**Calculated Debye temperature and elastic constant C13 of crystals that contain arsenic**

Below are the Debye temperature and elastic constant C13 of 10 crystals that contain arsenic. All values come from PBEsol calculations run in VASP 6.6.1.

| crystal | structure | elastic Debye temperature (K) | C13 (GPa) |
|---|---|---|---|
| CsSnAs | P6_3mc | 178 | 15.9 |
| Ca2AsCl | R-3m | 291 | 20.8 |
| Ga6Sb3As2P | P3m1 | 294 | 29.5 |
| Al3GaSbAs3 | R3m | 337 | 34.2 |
| Al6Sb2AsP3 | P3m1 | 385 | 37.5 |
| GaIn2As2P | I-4m2 | 281 | 48.2 |
| AlGa2In2As5 | I-4m2 | 293 | 48.4 |
| BaBiAsO6 | P312 | 333 | 49.8 |
| Al5As4P | I-4m2 | 404 | 56.8 |
| In4AsPN2 | P-42m | 278 | 72.8 |

In this table there is no clear relation between the elastic constant C13 and the Debye temperature. The 3 crystals that contain indium have a mean elastic constant C13 of 56.5 GPa, compared with 34.9 GPa for the others.